Listed here are 14 sheets that contain tellurium with their energy above the bulk and ionisation energy. The values come from calculations with r2SCAN+rVV10, run in VASP 6.6.1.

```
crystal              form  energy above the bulk (J/m²)  ionisation energy (eV)
SnTe             3 layers                           0.5                    4.30
Sn2TeSe          2 layers                           0.5                    4.53
Ge4TeSe3     single layer                           0.5                    4.63
WTe2             4 layers                           0.4                    4.82
MoTe2            4 layers                           0.4                    4.97
WMoTe4           3 layers                           0.3                    4.98
BiSb5Te6Se3      2 layers                           0.3                    5.03
GeSnBi4Te8   single layer                           0.3                    5.08
InTe             3 layers                           0.2                    5.17
Bi4Sb2Te8S       2 layers                           0.3                    5.19
SiTe2            2 layers                           0.3                    5.30
ScInTe3          2 layers                           0.3                    5.43
CoMoTeO6         2 layers                           0.6                    6.60
CdMoTeO6         2 layers                           0.6                    8.29
```

The ionisation energy gives little guide to the energy above the bulk here. The ionisation energy ranges from 4.30 eV for SnTe to 8.29 eV for CdMoTeO6. A mean ionisation energy of 6.21 eV holds for the 4 crystals that contain molybdenum. For the remaining crystals it is 4.95 eV.